# Computed change in volume per atom and distance to the site's neighbours for a set of bromine-doped crystals

The table below lists the change in volume per atom and distance to the site's neighbours of 7 bromine-doped crystals. All values were calculated with r2SCAN in the unnamed plane-wave code.

<table>
<tr><th>crystal</th><th>crystal structure</th><th>defect</th><th>change in volume (%)</th><th>mean distance to neighbours (Å)</th></tr>
<tr><td>HfO2</td><td>P2_1/c</td><td>Br-doped, cell of 24 atoms</td><td>4.637</td><td>2.5539</td></tr>
<tr><td>TiO2</td><td>I4_1/amd</td><td>Br-doped, cell of 30 atoms</td><td>4.520</td><td>2.4748</td></tr>
<tr><td>CuCSN</td><td>R3m</td><td>Br-doped, cell of 32 atoms</td><td>4.268</td><td>1.7800</td></tr>
<tr><td>Na2LiCuSe2</td><td>P-6m2</td><td>Br-doped, cell of 54 atoms</td><td>2.278</td><td>2.7694</td></tr>
<tr><td>InCuSe2</td><td>I-42d</td><td>Br-doped, cell of 32 atoms</td><td>2.036</td><td>2.8261</td></tr>
<tr><td>AlCd2AgTe4</td><td>Pmm2</td><td>Br-doped, cell of 32 atoms</td><td>1.170</td><td>3.1336</td></tr>
<tr><td>HfGeSe</td><td>P4/nmm</td><td>Br-doped, cell of 48 atoms</td><td>0.402</td><td>2.9072</td></tr>
</table>

The largest change in volume per atom in the table is found for Br-doped HfO2 (4.637 %), and the smallest change in volume per atom for Br-doped HfGeSe (0.402 %). As a rule, crystals with a larger change in volume per atom are seen to have a smaller distance to the site's neighbours, although there are exceptions. An exception to this tendency is formed by Br-doped HfO2 and Br-doped CuCSN. The change in volume per atom of Br-doped HfO2 is larger (4.637 % against 4.268 %), yet its distance to the site's neighbours (2.5539 Å) is larger than that of Br-doped CuCSN (1.7800 Å).